Below are the ionisation energy, electron affinity and minimum direct gap of 11 films that contain tantalum. They were calculated, not measured. The method was r2SCAN, and the program was VASP 6.6.1. Before these calculations, all structures were relaxed with PBEsol.

<table>
<tr><th>crystal</th><th>crystal structure</th><th>film</th><th>ionisation energy (eV)</th><th>electron affinity (eV)</th><th>minimum direct gap (eV)</th></tr>
<tr><td>LuTaO4(010)</td><td>P2/c</td><td>10.8 Å</td><td>8.033</td><td>3.469</td><td>4.65</td></tr>
<tr><td>NaTaO3(001)</td><td>Pnma</td><td>10.9 Å</td><td>6.634</td><td>3.211</td><td>3.42</td></tr>
<tr><td>TaAgO3(11-20)</td><td>R-3c</td><td>5.5 Å</td><td>5.709</td><td>3.119</td><td>2.86</td></tr>
<tr><td>TaNbO5(010)</td><td>P2_1/m</td><td>9.6 Å</td><td>6.448</td><td>3.992</td><td>2.48</td></tr>
<tr><td>TaNO(001)</td><td>C2/m</td><td>19.2 Å</td><td>6.260</td><td>4.265</td><td>2.17</td></tr>
<tr><td>TaVO5(010)</td><td>P2_1/m</td><td>9.3 Å</td><td>6.639</td><td>5.213</td><td>1.44</td></tr>
<tr><td>Ta2SbN5(001)</td><td>–</td><td>10 Å, Sb at the surface</td><td>5.197</td><td>4.418</td><td>0.86</td></tr>
<tr><td>TaSi3C4(11-20)</td><td>P3m1</td><td>6.3 Å</td><td>4.695</td><td>4.077</td><td>0.69</td></tr>
<tr><td>TaGe2Sb(11-20)</td><td>R3m</td><td>3.7 Å</td><td>4.985</td><td>4.391</td><td>0.69</td></tr>
<tr><td>TaSiC2(11-20)</td><td>R3m</td><td>6.4 Å</td><td>4.362</td><td>4.054</td><td>0.55</td></tr>
<tr><td>Ti3Ta2O10(001)</td><td>–</td><td>7 Å, Ta at the surface</td><td>3.586</td><td>3.312</td><td>0.38</td></tr>
</table>

The ionisation energy and the minimum direct gap tend to rise together. This holds for most, though not necessarily all, entries. An exception appears with TaVO5(010) and TaAgO3(11-20). With 6.639 eV, TaVO5(010) has the higher ionisation energy, while TaAgO3(11-20) has 5.709 eV. The minimum direct gap of TaVO5(010), 1.44 eV, is smaller than the 2.86 eV of TaAgO3(11-20).